**Crystals that contain nitrogen compared by mean nearest-neighbour distance and density**

The table lists mean nearest-neighbour distance and density for 10 crystals that contain nitrogen, calculated with CHGNet 0.3.0 in the chgnet package.

| crystal | mean nearest-neighbour distance (Å) | density (g/cm³) |
|---|---|---|
| ZnSiN2 (R3m) | 1.7968 | 4.7 |
| GaAl3N4 (P3m1) | 1.9056 | 3.9 |
| Al3InN4 (P3m1) | 1.9209 | 4.4 |
| GaAlN2 (P-4m2) | 1.9226 | 4.6 |
| Sn3N4 (P6_3/m) | 2.0580 | 5.6 |
| VN (NiAs type) | 2.0608 | 6.2 |
| Ti2VCN2 (C2/m) | 2.0899 | 5.5 |
| Hf3Nb2Cr3N8 (Pm) | 2.1249 | 9.9 |
| ZrTi3N4 (Cmmm) | 2.1466 | 5.8 |
| Zr2CN (P4/mmm) | 2.2887 | 6.8 |

Hf3Nb2Cr3N8 tops the table in density with 9.9 g/cm³, while GaAl3N4 comes last with 3.9 g/cm³. In most pairs, the crystal with the higher density also has the larger mean nearest-neighbour distance.

Compare ZnSiN2 with Al3InN4. With 4.7 g/cm³, ZnSiN2 has a higher density than Al3InN4 (4.4 g/cm³), and still its mean nearest-neighbour distance of 1.7968 Å is smaller than that of Al3InN4, which is 1.9209 Å. Of the crystals in the table, 3 contain aluminium. Their mean density is 4.3 g/cm³, and that of the others is 6.4 g/cm³.